Crystals of space group P2/m: calculated shear modulus, transverse speed of sound and mean nearest-neighbour distance

Using SevenNet-l3i5 in SevenNet 0.13.0, we calculated the shear modulus, transverse speed of sound and mean nearest-neighbour distance of 10 crystals of space group P2/m, which the table below summarizes.

\begin{tabular}{lrrr}
\hline
crystal & shear modulus (GPa) & transverse speed of sound (km/s) & mean nearest-neighbour distance (Å) \\
\hline
Mg4GaCuO6 & 73 & 4.00 & 2.03 \\
TiMo3N4 & 119 & 3.84 & 2.16 \\
YScAl2N4 & 64 & 3.68 & 2.15 \\
HfGeSn2O8 & 92 & 3.59 & 2.02 \\
Co5Ni & 74 & 2.86 & 2.47 \\
HfTiTa2N4 & 87 & 2.65 & 2.18 \\
HfTiCr2N4 & 52 & 2.49 & 2.09 \\
Al7Co3Ni2Pt2 & 40 & 2.21 & 2.48 \\
NbVW2 & 49 & 1.93 & 2.72 \\
Rb2Cd8As3P3 & 14 & 1.64 & 2.76 \\
\hline
\end{tabular}

The transverse speed of sound spans from 1.64 km/s for Rb2Cd8As3P3 to 4.00 km/s for Mg4GaCuO6. A larger mean nearest-neighbour distance is, in most cases, accompanied by a lower transverse speed of sound. The trend does not hold for TiMo3N4 and HfGeSn2O8. Although the mean nearest-neighbour distance of TiMo3N4 is larger (2.16 Å compared with 2.02 Å), its transverse speed of sound is higher, at 3.84 km/s against 3.59 km/s. The mean nearest-neighbour distance of TiMo3N4 (2.16 Å) is close to that of HfTiTa2N4 (2.18 Å), whereas their transverse speed of sound differs clearly, 3.84 km/s compared with 2.65 km/s.